### Computed density, mean nearest-neighbour distance and band gap for crystals that contain aluminium

These are calculated values, not measured ones: density, mean nearest-neighbour distance and band gap for 13 crystals that contain aluminium, computed with RPBE using GPAW 26.7.0. RPBE band gaps are usually smaller than measured values.

| crystal | density (g/cm³) | mean nearest-neighbour distance (Å) | band gap (eV) |
|---|---|---|---|
| HfAl3 (I4/mmm) | 6.07 | 2.8136 | 0.00 |
| LuAlGaN3 (Imm2) | 7.86 | 2.1188 | 1.28 |
| TaAl4W (P4/mmm) | 8.02 | 2.7397 | 0.00 |
| AlGaCu2O4 (P-3m1) | 5.30 | 1.9297 | 1.02 |
| AlP (zinc blende) | 2.26 | 2.4018 | 1.75 |
| AlCuRu (half-Heusler) | 6.78 | 2.4789 | 0.00 |
| AlGa2As3 (I-4m2) | 4.42 | 2.5109 | 0.55 |
| Al5InP6 (P3m1) | 2.71 | 2.4101 | 1.28 |
| TaAl5 (P6_322) | 5.25 | 2.8243 | 0.00 |
| YAlO3 (R-3c) | 5.11 | 1.9930 | 5.09 |
| LaAl4 (I4/mmm) | 3.75 | 2.7814 | 0.00 |
| AlAs (zinc blende) | 3.51 | 2.5021 | 1.62 |
| AlN (zinc blende) | 3.11 | 1.9218 | 3.32 |

The series AlN 3.32 eV, AlP 1.75 eV, AlAs 1.62 eV changes one element down a group, and the band gap decreases at every step. There is a tendency for the band gap to be smaller where the mean nearest-neighbour distance is larger. AlP has a larger mean nearest-neighbour distance than AlGaCu2O4 (2.4018 Å vs. 1.9297 Å), yet the band gap of AlP is larger: 1.75 eV vs. 1.02 eV. AlGaCu2O4 and AlN have nearly the same mean nearest-neighbour distance (1.9297 Å and 1.9218 Å), but clearly different band gaps: 1.02 eV and 3.32 eV.